Given below: elastic constant C13 and minimum optical phonon frequency of 8 crystals that contain tin. All values were calculated with SevenNet-0, using SevenNet.

| crystal | structure | C13 (GPa) | min. optical phonon at Γ (cm⁻¹) |
|---|---|---|---|
| HfSnPb2O6 | P4/m | 109.85 | -73.43 |
| PdRuSn8 | I-4c2 | 45.83 | 18.81 |
| NaSnO3 | P4mm | 34.08 | 31.52 |
| SrCaPd8Sn4 | I422 | 95.23 | 43.61 |
| Sn3N4 | P6_3/m | 63.31 | 54.08 |
| HfCd2SnO6 | R3 | 104.46 | 77.73 |
| Si3Sn | R3m | 40.75 | 93.22 |
| Co3NiSiSn | P3m1 | 131.97 | 105.10 |

The minimum optical phonon frequency is highest for Co3NiSiSn (105.10 cm⁻¹) and lowest for HfSnPb2O6 (-73.43 cm⁻¹). Sorting by minimum optical phonon frequency gives no clear order in the elastic constant C13. For the 3 crystals that contain oxygen, the minimum optical phonon frequency averages 11.94 cm⁻¹. For the remaining crystals it averages 62.96 cm⁻¹. Imaginary phonon frequencies appear in the table as negative values. A structure with such a frequency is not stable in the form computed.